## Computed formation energy, density and density of states near the Fermi level for crystals of space group Pmma

Listed below are 17 crystals of space group Pmma together with their formation energy, density and density of states near the Fermi level, as calculated with r2SCAN using VASP 6.6.1.

```
crystal  formation energy (eV/atom)  density (g/cm³)  DOS within 0.2 eV of the Fermi level (states/eV per atom)
ZrTaN2                       -1.542            11.04                                                      0.400
TiPt                         -1.009            13.05                                                      0.862
TiIr                         -0.936            13.22                                                      0.680
VMoN2                        -0.873             7.77                                                      0.484
NbMoN2                       -0.868             8.65                                                      0.441
TaMoN2                       -0.796            12.21                                                      0.445
Pb2SO                        -0.716             8.83                                                      0.028
AlMoN2                       -0.711             6.64                                                      0.375
NbWCO                        -0.704            11.41                                                      0.484
ZrPtSi2                      -0.693             8.57                                                      0.474
HfPtSi2                      -0.623            11.01                                                      0.431
TiPtSi2                      -0.591             8.37                                                      0.455
NbRh                         -0.432            10.33                                                      0.947
WMoN2                        -0.394            12.70                                                      0.415
PtW                          -0.238            20.55                                                      0.574
NbWPC                        -0.190            10.09                                                      0.467
AgMo                          0.538            10.40                                                      0.771
```

Among these crystals, AgMo has the highest formation energy, at 0.538 eV/atom, and ZrTaN2 the lowest, at -1.542 eV/atom. The formation energy and the density of states near the Fermi level show no clear relation in this table. Although the formation energy of Pb2SO (-0.716 eV/atom) is close to that of NbWCO (-0.704 eV/atom), their density of states near the Fermi level differs clearly: 0.028 states/eV per atom against 0.484 states/eV per atom.